**Crystals of space group R3m that contain oxygen: volume per atom and maximum zone-centre phonon frequency without LO shift**

The table below lists the calculated volume per atom and maximum zone-centre phonon frequency without LO shift of 6 crystals of space group R3m that contain oxygen, obtained with r2SCAN+D3(BJ) in the unnamed plane-wave code.

```
crystal      volume per atom (Å³)  max. phonon at Γ, no LO shift (cm⁻¹)
WO2                          11.4                                 739.2
MoO2                         11.2                                 734.4
KNbO3                        12.9                                 588.1
TiO2                         11.3                                 761.1
ZnGaIn3CdO8                  12.6                                 663.0
CrO2                          9.5                                 825.1
```

Reading down the column, CrO2 has the highest maximum zone-centre phonon frequency without LO shift, 825.1 cm⁻¹, and KNbO3 the lowest, 588.1 cm⁻¹. Next, set volume per atom against maximum zone-centre phonon frequency without LO shift. On the whole, the crystals with a larger volume per atom are those with a lower maximum zone-centre phonon frequency without LO shift. Against the tendency, WO2 combines a larger volume per atom than MoO2 (11.4 Å³ against 11.2 Å³) with a maximum zone-centre phonon frequency without LO shift that is higher (739.2 cm⁻¹ against 734.4 cm⁻¹). Moving one element down its group yields CrO2 825.1 cm⁻¹, MoO2 734.4 cm⁻¹, WO2 739.2 cm⁻¹, but the maximum zone-centre phonon frequency without LO shift does not rise or fall consistently along it.